**Crystals of space group Imm2: density, lattice parameter a and density of states near the Fermi level**

For 8 crystals of space group Imm2, the table gives density, lattice parameter a and density of states near the Fermi level. Everything in it was computed with TPSS in VASP. The mean atomic mass doesn't come out of the calculations at all. It is fixed by the formula.

| crystal | density (g/cm³) | mean atomic mass (u) | a (Å) | DOS within 0.2 eV of the Fermi level (states/eV per atom) |
|---|---|---|---|---|
| GePb5C4 | 8.8 | 116 | 3.869 | 0.11 |
| Si2Ge2PbC | 5.3 | 70 | 3.110 | 0.34 |
| TiNbWN3 | 9.9 | 61 | 3.018 | 0.49 |
| Si2Ge2SnC | 4.7 | 55 | 3.643 | 0.24 |
| TiNbMoN3 | 7.5 | 46 | 3.023 | 0.49 |
| TiNbCrN3 | 6.6 | 39 | 3.020 | 0.53 |
| TiNbVN3 | 6.5 | 39 | 3.012 | 0.49 |
| Si5GeC4 | 3.6 | 26 | 3.089 | 0.10 |

- TiNbCrN3 has the highest density of states near the Fermi level in the table (0.53 states/eV per atom), and Si5GeC4 has the lowest density of states near the Fermi level (0.10 states/eV per atom).
- Broadly, the crystals with a larger lattice parameter a are the ones with a lower density of states near the Fermi level, though there are exceptions.
- One exception is Si2Ge2SnC compared with Si5GeC4: the lattice parameter a of Si2Ge2SnC is larger (3.643 Å against 3.089 Å), but its density of states near the Fermi level is higher, at 0.24 states/eV per atom against 0.10 states/eV per atom.
- For the 4 crystals that contain niobium, the mean density of states near the Fermi level is 0.50 states/eV per atom. For all the others it is 0.20 states/eV per atom.
- Compare Si2Ge2PbC (lattice parameter a 3.110 Å, density of states near the Fermi level 0.34 states/eV per atom) with Si5GeC4 (lattice parameter a 3.089 Å, density of states near the Fermi level 0.10 states/eV per atom): close in the first, clearly apart in the second.